Each row is one of 11 crystals of space group Cmmm, with its calculated longitudinal speed of sound, mean nearest-neighbour distance and Debye temperature. The method was PET-OMAD-S, and the program was UPET 0.3.1. Not every crystal here is known to be makeable. Calculations of this kind cannot tell, and some exist only on paper.

```
crystal     longitudinal speed of sound (km/s)  mean nearest-neighbour distance (Å)  elastic Debye temperature (K)
Hf4C3O                                   5.708                                 2.27                          485.7
Al3Pt5                                   4.503                                 2.60                          304.8
VW3                                      4.927                                 2.65                          338.2
Al3Ag                                    5.181                                 2.84                          330.9
AuRh3                                    5.169                                 2.72                          381.4
W2MoS8O                                  5.766                                 2.27                          353.9
TaWO4                                    6.462                                 1.99                          503.5
W2MoS3O6                                 6.716                                 2.01                          485.2
ScHfCo4Si4                               6.521                                 2.35                          519.1
TiNbGe2                                  5.150                                 2.59                          325.9
ScZrCo4Si4                               7.088                                 2.35                          567.7
```

ScZrCo4Si4 has the highest Debye temperature in the table, 567.7 K. Al3Pt5 has the lowest Debye temperature, 304.8 K. Where the longitudinal speed of sound is higher, the Debye temperature is mostly higher too. Compare W2MoS3O6 with TaWO4. The longitudinal speed of sound is 6.716 km/s for W2MoS3O6 and 6.462 km/s for TaWO4. The Debye temperature is 485.2 K and 503.5 K. So W2MoS3O6 has the higher longitudinal speed of sound and yet the lower Debye temperature.